The table lists the surface energy and mean nearest-neighbour distance of 8 films with (10-10) faces. All values were calculated with PET-OMat-S in UPET.

```
crystal,crystal structure,film,surface energy (J/m²),mean nearest-neighbour distance (Å)
MgTe(10-10),P6_3mc,3.9 Å,0.26,2.7366
Os(10-10),hcp,7.1 Å,3.24,2.6520
Ru(10-10),hcp,11.6 Å,2.83,2.6344
ZnSe(10-10),wurtzite,7.0 Å,0.26,2.4076
Ni2Ge(10-10),P6_3/mmc,13.8 Å,1.60,2.3796
AlP(10-10),wurtzite,13.4 Å,0.79,2.3467
Ti4Al2CN(10-10),P-3m1,7.8 Å,2.37,2.2295
Cr2AlC(10-10),P6_3/mmc,4.9 Å,2.56,2.1197
```

No clear connection between the mean nearest-neighbour distance and the surface energy appeared in these data.